The table below listed the transverse speed of sound and lattice parameter a of 10 crystals of space group Pmm2 that contain lead, all calculated with PET-MAD-S 1.6 in UPET.

\begin{tabular}{lrr}
\hline
crystal & transverse speed of sound (km/s) & a (Å) \\
\hline
GeSnPb2 & 1.5 & 4.594 \\
GeSn2Pb & 1.7 & 4.530 \\
MgPbTeSe & 1.7 & 4.407 \\
Cu6SnPb & 1.8 & 4.254 \\
Si5Ge2Pb5 & 1.8 & 4.226 \\
SrZr2PbS6 & 2.1 & 4.965 \\
Ge7Pb & 2.3 & 4.133 \\
Si5Ge8Pb3 & 2.4 & 4.105 \\
Si4Ge6SnPb & 2.7 & 4.063 \\
Si3PbC4 & 4.8 & 3.214 \\
\hline
\end{tabular}

As a rule, though not without exceptions, the crystals with the higher transverse speed of sound were those with the smaller lattice parameter a. For SrZr2PbS6 compared with MgPbTeSe, the tendency was reversed. The transverse speed of sound was 2.1 km/s against 1.7 km/s, while the lattice parameter a was 4.965 Å against 4.407 Å, so SrZr2PbS6 had the higher transverse speed of sound and still the larger lattice parameter a. Averaged over the 4 crystals that contain silicon, the transverse speed of sound was 2.9 km/s. The remaining crystals averaged 1.9 km/s. At one end of the range stood Si3PbC4, with a transverse speed of sound of 4.8 km/s, the highest transverse speed of sound in the table. At the other end stood GeSnPb2, with 1.5 km/s.